# Lattice parameter a and band gap in a set of crystals of space group I2_12_12_1 that contain tellurium

For 6 crystals of space group I2_12_12_1 that contain tellurium, I calculated lattice parameter a and band gap with PBEsol in the unnamed plane-wave code, and the table collects them.

| crystal | a (Å) | band gap (eV) |
|---|---|---|
| GaAgTeSe | 6.020 | 0.231 |
| Zn2HgTe3 | 4.409 | 0.000 |
| AlAgTeSe | 6.040 | 0.960 |
| Al3AgAsPTe2 | 5.781 | 0.591 |
| ZnHg2Te3 | 4.418 | 0.000 |
| GaAuTeSe | 6.014 | 0.000 |

By and large, the band gap is larger for crystals whose lattice parameter a is larger. GaAgTeSe goes against this: its lattice parameter a is larger than that of Al3AgAsPTe2 (6.020 Å against 5.781 Å), yet its band gap is smaller, 0.231 eV against 0.591 eV. For Zn2HgTe3 the lattice parameter a is 4.409 Å, the smallest in the set, whereas AlAgTeSe reaches 6.040 Å, the largest.

Calculated at the PBEsol level, band gaps are typically smaller than measured.